In this section we turn to 8 crystals of two elements, whose density and volume per atom were calculated with PBEsol using GPAW 26.7.0 and are set out in the table below. Of the quantities in the table, only the mean atomic mass is not a calculated result, being given by the formula of each crystal.

```
crystal  structure  density (g/cm³)  volume per atom (Å³)  mean atomic mass (u)
In4Pd       I4_1/a              8.3                22.636                   113
Au5Sn          R32             16.9                18.056                   184
HfO2        P2_1/c             10.2                11.456                    70
Li9Al4        C2/m              1.3                16.542                    13
TaS2          Pnnm              7.1                19.027                    82
Mn2Se3        R-3c              6.6                17.542                    69
ZrC       P6_3/mmc              5.7                14.981                    52
PtSe        P4_2/m             11.7                19.470                   137
```

The density broadly follows the mean atomic mass, so that crystals whose mean atomic mass is higher tend to have a density that is higher too. The tendency does not hold everywhere. Compared with HfO2, In4Pd has the higher mean atomic mass (113 u against 70 u) but a density that is lower, 8.3 g/cm³ against 10.2 g/cm³. The lower density of In4Pd may seem surprising, given that its atoms are heavier than those of HfO2. The explanation lies wholly in the volume per atom, which is 22.636 Å³ for In4Pd and only 11.456 Å³ for HfO2, and density is the mean atomic mass divided by this volume.